**Results on density, lattice parameter a and lattice parameter b for crystals of space group Cmmm that contain fluorine**

This report covers 10 crystals of space group Cmmm that contain fluorine. Their density, lattice parameter a and lattice parameter b were obtained from MACE-MPA-0 calculations carried out in MACE and are given in the following table. The column for mean atomic mass requires no calculation, since it is determined by the formula.

| crystal | density (g/cm³) | mean atomic mass (u) | a (Å) | b (Å) |
|---|---|---|---|---|
| Ca3ZnF8 | 3.0 | 28.13 | 7.2514 | 7.29 |
| CaMgF4 | 2.8 | 23.40 | 7.0064 | 7.17 |
| TaNF | 9.2 | 71.32 | 6.8460 | 7.48 |
| CrCoCl2F2 | 3.7 | 36.64 | 6.8239 | 8.31 |
| MgFeF4 | 3.5 | 26.02 | 6.7925 | 6.80 |
| CoNiF4 | 4.5 | 32.27 | 6.7283 | 6.71 |
| VBiN2F2 | 6.2 | 54.32 | 6.7071 | 7.53 |
| MgCrF4 | 3.4 | 25.38 | 6.6766 | 6.82 |
| Mg3FeF8 | 3.3 | 23.40 | 6.6759 | 6.69 |
| Mg3CoF8 | 3.4 | 23.65 | 6.6599 | 6.66 |

In general, the larger the lattice parameter b, the higher the mean atomic mass, with some exceptions. CaMgF4 and CoNiF4 form an exception: the larger lattice parameter b belongs to CaMgF4 (7.17 Å, compared with 6.71 Å), whereas its mean atomic mass (23.40 u) is lower than that of CoNiF4 (32.27 u). A similar departure is observed when CrCoCl2F2 is compared with TaNF. The lattice parameter b is larger for CrCoCl2F2 (8.31 Å) than for TaNF (7.48 Å), whereas the mean atomic mass of CrCoCl2F2 (36.64 u) is lower than that of TaNF (71.32 u). Averaged over the 5 crystals that contain magnesium, the lattice parameter b is 6.83 Å. For the remaining crystals the mean is 7.46 Å.